### Mean nearest-neighbour distance, net spin moment per atom and density of crystals with the zinc-blende structure

The data set covers 8 crystals with the zinc-blende structure. For each of them the table gives the mean nearest-neighbour distance, net spin moment per atom and density, calculated with PBEsol in VASP 6.6.1.

```
crystal  mean nearest-neighbour distance (Å)  net moment per atom (μB)  density (g/cm³)
MnAs                                   2.385                     1.659            5.162
CrSb                                   2.610                     1.500            5.273
TiTe                                   2.720                     1.000            4.703
MnSb                                   2.629                     1.986            5.246
CrGe                                   2.379                     1.019            4.991
CrSe                                   2.476                     2.000            4.651
FeGe                                   2.300                     0.819            5.697
FeTe                                   2.496                     1.187            6.362
```

In this table TiTe reaches the largest mean nearest-neighbour distance, 2.720 Å, while FeGe has the smallest mean nearest-neighbour distance, 2.300 Å. I could not find a clear link between the mean nearest-neighbour distance and the net spin moment per atom in these data. With mean nearest-neighbour distance values of 2.385 Å and 2.379 Å, MnAs and CrGe are almost alike in this respect. Their net spin moment per atom values, 1.659 μB and 1.019 μB, are not.